Calculated elastic constant C13, elastic constant C11, transverse speed of sound and longitudinal speed of sound of crystals of space group I-4

This table lists the elastic constant C13, elastic constant C11, transverse speed of sound and longitudinal speed of sound of 10 crystals of space group I-4, which I calculated with PET-OMAD-S in UPET 0.3.1.

| crystal | C13 (GPa) | C11 (GPa) | transverse speed of sound (km/s) | longitudinal speed of sound (km/s) |
|---|---|---|---|---|
| Cd2SiGeP4 | 60.12 | 112.4 | 2.867 | 5.34 |
| HfZnCu2S4 | 74.98 | 99.2 | 1.903 | 4.49 |
| ZrCuAgHgS4 | 61.79 | 81.9 | 1.569 | 3.95 |
| ZnAlGaSe4 | 31.67 | 60.5 | 2.322 | 3.96 |
| Li2AlGaSe4 | 32.78 | 53.3 | 2.089 | 3.95 |
| BPSe4 | 26.81 | 53.1 | 1.960 | 3.39 |
| ZnAl2Te4 | 24.97 | 49.0 | 2.014 | 3.45 |
| TiZnCdSe4 | 21.22 | 47.0 | 1.583 | 3.05 |
| AlGaCdTe4 | 24.05 | 41.4 | 1.769 | 3.08 |
| GaInCdTe4 | 21.05 | 38.4 | 1.683 | 2.89 |

As a rule, the longitudinal speed of sound is higher where the elastic constant C11 is higher, though not in every case. Compare ZrCuAgHgS4 with ZnAlGaSe4. With 81.9 GPa against 60.5 GPa, ZrCuAgHgS4 has a higher elastic constant C11, yet its longitudinal speed of sound of 3.95 km/s is lower than the 3.96 km/s of ZnAlGaSe4. The elastic constant C11 ranges from 38.4 GPa for GaInCdTe4 up to 112.4 GPa for Cd2SiGeP4. Of the crystals in the table, 3 contain tellurium. Their mean elastic constant C11 is 42.9 GPa, while the others average 72.5 GPa. Not every crystal here is known to be makeable. The calculations do not settle this, and some of the structures exist only on paper.